# Table of effective hole mass and minimum direct gap for crystals that contain lead

For 11 crystals that contain lead, we calculated the effective hole mass and minimum direct gap with TPSS, using VASP, and gathered the results in the table. These calculations start from structures that had already been relaxed with another method, PBEsol.

| crystal | structure | hole mass (mₑ) | minimum direct gap (eV) |
|---|---|---|---|
| HfTiPb2O6 | P4mm | 0.51 | 2.822 |
| ZrHfPb2O6 | I4mm | 0.56 | 2.654 |
| Si2SnPbO8 | Pm | 2.47 | 0.960 |
| PbS2O5 | P2_1/c | 1.54 | 3.889 |
| Ba2TiPbO6 | Amm2 | 1.22 | 1.389 |
| BePbSeS | P3m1 | 0.43 | 0.749 |
| TiSnPb2O6 | P4mm | 0.65 | 2.133 |
| HgPbSeS | P3m1 | 0.74 | 0.634 |
| CdPbSe2 | R-3m | 0.43 | 0.825 |
| ZrSnPb2O6 | I4mm | 0.65 | 2.698 |
| Pb4Te3Se | R3m | 0.46 | 1.015 |

There is no clear trend linking effective hole mass and minimum direct gap among these crystals. The 4 crystals that contain selenium have a mean effective hole mass of 0.52 mₑ, compared with 1.09 mₑ for the rest.